Values of density, mean nearest-neighbour distance, maximum zone-centre phonon frequency without LO shift and minimum optical phonon frequency were calculated for 18 crystals that contain aluminium using PET-OMat-S in UPET and are tabulated here.

```
crystal     structure  density (g/cm³)  mean nearest-neighbour distance (Å)  max. phonon at Γ, no LO shift (cm⁻¹)  min. optical phonon at Γ (cm⁻¹)
AlB2           P6/mmm             3.14                                1.954                                   961                              292
MgAl2O4          Imma             3.53                                1.860                                   738                              225
LiAlC2O6          R-3             2.84                                1.451                                  1412                              205
AlFeNi2        P4/mmm             7.11                                2.496                                   325                              158
AlCu3          P4/mmm             7.28                                2.599                                   280                              148
ScAlGa2N4       P-4m2             4.56                                1.973                                   730                              128
AlCoNiPt         Pmm2            11.08                                2.554                                   293                              125
YAlGa2N4           Pm             4.97                                1.956                                   760                              119
Al2PN           P-3m1             3.45                                2.214                                   451                              100
Al7Si          P4/mmm             2.79                                2.814                                   319                               97
YAl8Ni4        I4/mmm             4.78                                2.575                                   396                               95
TiAlRu6          Pmm2            10.03                                2.632                                   321                               90
Ti2Al9W        P4/mmm             4.62                                2.780                                   337                               88
LiAl3Ni12      P4/mmm             7.39                                2.496                                   472                               87
TiAlPdAs       Pmn2_1             6.20                                2.545                                   303                               79
Al3Ga2AsP4        R3m             3.25                                2.391                                   442                               57
AlIrWMo          Pmmm            13.74                                2.649                                   332                               50
YSc2Al3N6        C2/m             4.33                                2.071                                   671                             -193
```

Of the crystals in the table, LiAlC2O6 has the highest maximum zone-centre phonon frequency without LO shift, at 1412 cm⁻¹, and AlCu3 has the lowest maximum zone-centre phonon frequency without LO shift, at 280 cm⁻¹. In general, a higher maximum zone-centre phonon frequency without LO shift goes with a smaller mean nearest-neighbour distance in this table. Compare Ti2Al9W and AlCoNiPt: the maximum zone-centre phonon frequency without LO shift is 337 cm⁻¹ for Ti2Al9W and 293 cm⁻¹ for AlCoNiPt, so Ti2Al9W has the higher maximum zone-centre phonon frequency without LO shift. Its mean nearest-neighbour distance is nevertheless larger, at 2.780 Å against 2.554 Å.

Imaginary phonon frequencies are listed as negative numbers in this table. Any such entry means the structure is not stable in its current form.